**Computed shear modulus, elastic constant C11, Debye temperature and bulk modulus for crystals of two elements**

The values in the table below are the shear modulus, elastic constant C11, Debye temperature and bulk modulus of 9 crystals of two elements, calculated with PET-MAD-S 1.6 using UPET.

| crystal | shear modulus (GPa) | C11 (GPa) | elastic Debye temperature (K) | bulk modulus (GPa) |
|---|---|---|---|---|
| InSe (rock salt) | 22 | 86.7 | 210.4 | 52 |
| CdSe (rock salt) | 30 | 110.9 | 244.6 | 63 |
| ScCd (CsCl type) | 35 | 88.3 | 288.2 | 65 |
| AlAs (wurtzite) | 40 | 128.8 | 382.3 | 69 |
| Mg3Pd2 (P-3m1) | 29 | 103.5 | 298.4 | 70 |
| LuS (rock salt) | 54 | 266.0 | 304.4 | 105 |
| BAs (zinc blende) | 120 | 251.7 | 655.4 | 129 |
| AgPt (P4/mmm) | 37 | 238.7 | 204.8 | 151 |
| Nb3W5 (Im-3m) | 81 | 293.7 | 304.4 | 185 |

The elastic constant C11 and the bulk modulus broadly go together here, so that a higher elastic constant C11 usually comes with a higher bulk modulus. LuS and AgPt go against the trend. With an elastic constant C11 of 266.0 GPa, LuS lies above AgPt at 238.7 GPa, while its bulk modulus is lower, at 105 GPa against 151 GPa.